## Calculated elastic constant C13, longitudinal speed of sound and formation energy of crystals that contain zirconium

Table contents: elastic constant C13, longitudinal speed of sound and formation energy of 10 crystals that contain zirconium, from MACE-MPA-0 calculations performed with MACE.

| crystal | C13 (GPa) | longitudinal speed of sound (km/s) | formation energy (eV/atom) |
|---|---|---|---|
| Ba3Zr2HfO9 (P-3m1) | 98.91 | 6.38 | -3.43 |
| Ba2SrZr3O9 (P-3m1) | 101.90 | 6.82 | -3.37 |
| ZrHfSiGeO8 (I-4m2) | 139.90 | 7.24 | -3.01 |
| ZrHfGe2O8 (P422) | 131.14 | 6.74 | -2.69 |
| ZrHf4C4N (R3m) | 152.88 | 6.83 | -1.19 |
| Zr2Hf2C3N (R3m) | 146.10 | 7.32 | -1.19 |
| Zr2VCN2 (I4mm) | 125.44 | 7.95 | -1.17 |
| ZrNbSiN (R3m) | 102.80 | 5.41 | -0.85 |
| SrZrPd4Si4 (P4mm) | 102.74 | 4.83 | -0.72 |
| MgZrBi2 (R-3m) | 44.58 | 3.10 | -0.16 |

In most cases the longitudinal speed of sound is higher where the elastic constant C13 is higher. For ZrHf4C4N and Zr2VCN2 the trend does not hold: ZrHf4C4N has the higher elastic constant C13 (152.88 GPa, 125.44 GPa for Zr2VCN2), and its longitudinal speed of sound of 6.83 km/s is lower than the 7.95 km/s of Zr2VCN2. Elastic constant C13 is almost the same for Ba2SrZr3O9 and SrZrPd4Si4 (101.90 GPa, 102.74 GPa), whereas their longitudinal speed of sound values are 6.82 km/s and 4.83 km/s. The elastic constant C13 ranges from 44.58 GPa for MgZrBi2 to 152.88 GPa for ZrHf4C4N. The 3 crystals that contain carbon have a mean elastic constant C13 of 141.47 GPa, against 103.14 GPa for the remainder.